Crystals that contain sulfur: elastic constant C11, bulk modulus and volume per atom

Below are the elastic constant C11, bulk modulus and volume per atom of 13 crystals that contain sulfur. They were calculated with MACE-MPA-0+D3(BJ). The program was MACE 0.3.16.

| crystal | C11 (GPa) | bulk modulus (GPa) | volume per atom (Å³) |
|---|---|---|---|
| Al8Te2Se3S3 (P3m1) | 62.1 | 25.98 | 24.94 |
| GaTlS2 (P3m1) | 67.2 | 28.03 | 24.68 |
| Ga3In5S8 (P3m1) | 74.6 | 26.08 | 25.10 |
| SnS2 (P4_2/nmc) | 83.6 | 29.21 | 25.14 |
| Mg2Pb3SeS4 (R3m) | 89.3 | 60.62 | 22.91 |
| MgZnCdS3 (P3m1) | 94.4 | 63.36 | 22.32 |
| Ga2SeS (P3m1) | 103.7 | 35.68 | 23.38 |
| ZnCS3 (R-3c) | 117.8 | 68.92 | 16.89 |
| CuSiAsS (R3m) | 134.4 | 85.66 | 18.60 |
| TiSnS4 (P3m1) | 139.7 | 45.74 | 20.62 |
| Ge2SeS3 (P3m1) | 140.8 | 47.58 | 20.43 |
| Hf2SeS3 (P3m1) | 141.1 | 40.07 | 22.31 |
| SiSeS (P3m1) | 158.6 | 47.77 | 19.49 |

In most cases, the crystal with the higher bulk modulus has the smaller volume per atom. Mg2Pb3SeS4 and TiSnS4 go against this tendency. The bulk modulus of Mg2Pb3SeS4 is higher, at 60.62 GPa against 45.74 GPa. Yet its volume per atom is larger, at 22.91 Å³ against 20.62 Å³. The 3 crystals that contain gallium have a mean volume per atom of 24.39 Å³. The remaining crystals have a mean of 21.37 Å³.

Whether each of these crystals can be made is not shown by these calculations. Some have so far existed only on paper.